We look at 13 crystals that contain silver in this table. The minimum direct gaps were calculated with WC, using FLEUR. We did not relax the structures with the same method. That step was done with PBEsol. The mean atomic mass is not a calculated result. It follows from the formula.

| crystal | mean atomic mass (u) | minimum direct gap (eV) |
|---|---|---|
| Ag3AsS3 (R3c) | 70.7 | 1.4 |
| AlAgS2 (I-42d) | 49.7 | 1.8 |
| AlAgAs2P2 (C2) | 57.8 | 1.2 |
| Cs2ScAgCl6 (P-3m1) | 63.1 | 2.8 |
| AgBiS2 (R-3m) | 95.2 | 1.1 |
| CsAgO (I4/mmm) | 85.6 | 1.4 |
| BaAgTeF (P4/nmm) | 97.9 | 1.6 |
| AgCl (wurtzite) | 71.7 | 1.1 |
| Cs2YAgI6 (Fm-3m) | 122.4 | 2.6 |
| NaAgO2 (C2/m) | 40.7 | 1.1 |
| LiAgS2 (Pnnm) | 44.7 | 0.8 |
| AgAuS (Cmcm) | 112.3 | 0.4 |
| AlAgS2 (P3m1) | 49.7 | 1.9 |

- Cs2ScAgCl6 has the largest minimum direct gap in the table, at 2.8 eV. AgAuS has the smallest minimum direct gap, at 0.4 eV.
- Sort the crystals by the minimum direct gap, and the mean atomic mass shows no clear pattern.
- Among the crystals that contain caesium, 3 in all, the mean minimum direct gap is 2.3 eV. Among the others it is 1.2 eV.